Quantum ESPRESSO was used with PBEsol to calculate mean nearest-neighbour distance, band gap and surface energy. The calculations cover 16 films that contain mercury. The table below gives the results.

\begin{tabular}{lrrrrr}
\hline
crystal & crystal structure & film & mean nearest-neighbour distance (Å) & band gap (eV) & surface energy (J/m²) \\
\hline
HgRu2Si(110) & P4/mmm & 6.2 Å & 2.53 & 0.0 & 1.737 \\
La2HgSi2Pb(010) & Imm2 & 6.8 Å & 2.77 & 0.0 & 0.836 \\
Cd4HgO5(001) & I4/m & 4.7 Å & 2.33 & 0.0 & 0.650 \\
In2Hg(100) & I4/mmm & 5.1 Å & 3.12 & 0.0 & 0.526 \\
InHg2(100) & I4/mmm & 5.5 Å & 3.12 & 0.0 & 0.501 \\
HgTe(10-10) & P3\_221 & 9.1 Å & 2.77 & 0.0 & 0.444 \\
Cd2HgF6(100) & Immm & 3.8 Å & 2.26 & 2.4 & 0.440 \\
KHgSb(11-20) & P6\_3/mmc & 4.8 Å & 2.90 & 0.9 & 0.385 \\
CaHgSb(10-10) & P-62m & 20.7 Å & 3.03 & 0.0 & 0.363 \\
Cd2HgSe2S(100) & Imm2 & 6.4 Å & 2.55 & 1.1 & 0.339 \\
MnHgSeS(11-20) & P3m1 & 8.3 Å & 2.40 & 0.2 & 0.299 \\
CdHgS2(11-20) & R3m & 4.1 Å & 2.45 & 1.6 & 0.271 \\
Cd3HgTe4(010) & Cm & 9.2 Å & 2.77 & 1.4 & 0.208 \\
HgSe(110) & zinc blende & 10.9 Å & 2.61 & 0.3 & 0.206 \\
HgCdTe2(11-20) & P3m1 & 9.2 Å & 2.77 & 1.1 & 0.185 \\
CdHg4Te5(11-20) & R3m & 4.6 Å & 2.75 & 1.4 & 0.161 \\
\hline
\end{tabular}

For HgRu2Si(110), the surface energy is 1.737 J/m². No other crystal in the table reaches this value. At the other end, CdHg4Te5(11-20) has the lowest surface energy, 0.161 J/m². Crystals with a larger band gap mostly have a lower surface energy. The tendency does not hold for every pair. For Cd2HgF6(100), the band gap is larger than for HgSe(110) (2.4 eV and 0.3 eV), but the surface energy is higher (0.440 J/m² and 0.206 J/m²).